In this exercise we look at 12 silicon vacancies in crystals that contain germanium. For each one, the defect formation energy, maximum shift of a host atom and density of states near the Fermi level were calculated with PBEsol, using the unnamed code.

| crystal | crystal structure | defect | defect formation energy (eV) | max. shift of a host atom (Å) | DOS within 0.4 eV of the Fermi level (states/eV per atom) |
|---|---|---|---|---|---|
| Ta2W3Si5Ge5 | Cm | Si vacancy (next to 1 Ge, 4 Si, 4 Ta and 1 W), cell of 44 atoms | 3.19 | 0.088 | 0.30 |
| Pd5PtSi2Ge | Pm | Si vacancy (next to 8 Pd and 1 Pt), cell of 26 atoms | 3.17 | 0.194 | 0.36 |
| W2MoSi4Ge2 | Cm | Si vacancy (next to 2 Ge, 3 Si and 5 W), cell of 26 atoms | 2.80 | 0.144 | 0.35 |
| W4Si5Ge3 | Amm2 | Si vacancy (next to 1 Ge, 4 Si and 5 W), cell of 23 atoms | 2.71 | 0.188 | 0.33 |
| W4Si7Ge | Amm2 | Si vacancy (site 4 of 5), cell of 35 atoms | 2.71 | 0.183 | 0.30 |
| Ti8Si7Ge | Pmmm | Si vacancy (site 2 of 5), cell of 31 atoms | 2.13 | 0.108 | 0.67 |
| Ti4Si3Ge | P2/m | Si vacancy (site 2 of 3), cell of 31 atoms | 2.12 | 0.077 | 0.68 |
| Si7Ge | R3 | Si vacancy (site 1 of 3), cell of 31 atoms | 1.65 | 1.049 | 0.18 |
| Si4GeC | P3m1 | Si vacancy (next to 1 Ge and 3 Si), cell of 23 atoms | 1.53 | 0.440 | 0.22 |
| SiGeSn2 | P3m1 | Si vacancy (next to 1 Ge and 3 Sn), cell of 31 atoms | 0.90 | 0.827 | 0.24 |
| Si4Ge3Sn4C5 | Pm | Si vacancy (site 2 of 4), cell of 31 atoms | 0.86 | 2.106 | 0.17 |
| Si4GeC2 | R3m | Si vacancy (site 4 of 8), cell of 41 atoms | −0.86 | 0.456 | 0.21 |

Of all the crystals listed, the Si vacancy in Si4Ge3Sn4C5 has the largest maximum shift of a host atom, 2.106 Å, while the Si vacancy in Ti4Si3Ge has the smallest, 0.077 Å. Now compare density of states near the Fermi level with maximum shift of a host atom. On the whole, the crystals with a higher density of states near the Fermi level are the ones whose maximum shift of a host atom is smaller.

Compare the Si vacancy in Pd5PtSi2Ge and the Si vacancy in Ta2W3Si5Ge5. The Si vacancy in Pd5PtSi2Ge has the higher density of states near the Fermi level, 0.36 states/eV per atom against 0.30 states/eV per atom. But its maximum shift of a host atom, 0.194 Å, is larger than the 0.088 Å of the Si vacancy in Ta2W3Si5Ge5. Splitting the table helps here. The 3 crystals that contain carbon average 1.001 Å in maximum shift of a host atom, while the rest average 0.318 Å. The defects are neutral, and their energies are for atoms exchanged with the pure elements.